Here we collect calculated values of the change in volume per atom and distance to the site's neighbours for 20 point defects in crystals that contain arsenic. Every value comes from MACE-MPA-0 calculations run in MACE.

| crystal | crystal structure | defect | change in volume (%) | mean distance to neighbours (Å) |
|---|---|---|---|---|
| BaNi2As2O8 | R-3 | In-doped, cell of 52 atoms | 2.280 | 2.1571 |
| InAs | R-3m | Fe-doped, +0.8% biaxial strain in the (111) plane, cell of 32 atoms | -0.101 | 2.3794 |
| Al3Ga3AsP5 | Cm | Zn-doped, cell of 24 atoms | 0.219 | 2.3984 |
| CuPtAsS2 | Cmc2_1 | Ni-doped, cell of 30 atoms | -1.218 | 2.4059 |
| Fe2As | P4/nmm | 25% Ge | -0.288 | 2.4975 |
| ZrNi4As2 | P4_2/mnm | 6.25% Al | 1.185 | 2.5147 |
| SrGa2As2 | P2/m | 6.25% Zn | 0.230 | 2.5220 |
| GaAs | Pa-3 | 6.25% Ge | -0.040 | 2.5387 |
| Al4AsP3 | P-4m2 | Se-doped, +1.5% biaxial strain in the (001) plane, cell of 32 atoms | 0.295 | 2.5599 |
| GaInSbAs | P3m1 | Al-doped, cell of 32 atoms | -1.355 | 2.6021 |
| Ga2SbAs | P-4m2 | 12.5% Sn, +2.4% biaxial strain in the (001) plane | 0.167 | 2.6382 |
| PdAs2 | Pa-3 | Sn-doped, cell of 24 atoms | 1.798 | 2.6531 |
| LiZnFe2As2 | P4mm | Ni-doped, cell of 24 atoms | -1.457 | 2.6669 |
| Al5Sb4As | R3m | Sn-doped, cell of 40 atoms | 0.404 | 2.6756 |
| LaZn2AlAs | P4/nmm | 25% Cd | 3.682 | 2.7094 |
| CdGeAs2 | I-42d | Sn-doped, cell of 32 atoms | 1.229 | 2.7285 |
| AlInAs2 | I-42d | 10% Pb | 0.737 | 2.7809 |
| In3AsP2 | P-3m1 | 8.33% Cd | -0.254 | 2.8028 |
| In7Sb2As5 | C2/m | Se-doped, cell of 28 atoms | -1.196 | 2.9209 |
| ThSc3As4 | Pm-3m | 6.25% Sn | 1.055 | 2.9551 |

Knowing the change in volume per atom of a crystal here tells us little about its distance to the site's neighbours. Of the crystals listed, LaZn2AlAs with 25% Cd has the largest change in volume per atom (3.682 %) and Ni-doped LiZnFe2As2 the smallest (-1.457 %).